# Crystals of the CsCl type: Fermi velocities

For this table I ran Elk 10.4.9 with LDA on 6 crystals of the CsCl type and took their Fermi velocities from the output. The crystal structures I started from were relaxed with PBEsol. Unlike the other columns, the mean atomic mass needs no calculation. The formula determines it.

\begin{tabular}{lrr}
\hline
crystal & mean Fermi velocity (×10⁵ m/s) & mean atomic mass (u) \\
\hline
BaHg & 6.868 & 169.0 \\
BaCd & 6.338 & 124.9 \\
AlIr & 4.470 & 109.6 \\
BaZn & 6.336 & 101.4 \\
YZn & 2.863 & 77.1 \\
FeNi & 2.236 & 57.3 \\
\hline
\end{tabular}

As far as I can see, mean atomic mass and Fermi velocity tend to rise together here. I'd point out AlIr and BaZn as a counterexample. AlIr has a mean atomic mass of 109.6 u and BaZn one of 101.4 u, while their Fermi velocities are 4.470 ×10⁵ m/s and 6.336 ×10⁵ m/s, so the Fermi velocity of AlIr is lower.